**Table: density, volume per atom and minimum direct gap for crystals that contain sulfur**

Below are calculated density, volume per atom and minimum direct gap for 8 crystals that contain sulfur. The method throughout is HSEsol, and the code is VASP. The mean atomic mass column is taken from the formula, not from any of the runs.

```
crystal          density (g/cm³)  volume per atom (Å³)  mean atomic mass (u)  minimum direct gap (eV)
HgPbSeS (P3m1)              6.94                  31.0                 129.7                      1.3
GaAuS2 (I-42d)              6.68                  20.5                  82.7                      1.0
CdHgSeS (P3m1)              6.64                  26.5                 106.0                      0.7
ZnHgSeS (P3m1)              6.61                  23.7                  94.3                      1.2
Pb2SeS (P-4m2)              5.92                  36.8                 131.4                      1.3
GaCuS2 (I-42d)              4.49                  18.3                  49.3                      2.2
ZnBeS2 (Pmc2_1)             3.48                  16.5                  34.6                      4.4
LiGaS2 (I-42d)              3.00                  19.5                  35.2                      4.3
```

No crystal in the table has a minimum direct gap above that of ZnBeS2 (4.4 eV) or below that of CdHgSeS (0.7 eV). There is a rough trend in the table: a higher density mostly comes with a smaller minimum direct gap. For HgPbSeS and CdHgSeS the rule breaks down. The density is 6.94 g/cm³ for HgPbSeS and 6.64 g/cm³ for CdHgSeS, while the minimum direct gap is 1.3 eV for HgPbSeS and 0.7 eV for CdHgSeS, so the minimum direct gap of HgPbSeS is larger. Averaged over the 4 crystals that contain selenium, the minimum direct gap is 1.1 eV, compared with 3.0 eV for the remaining ones.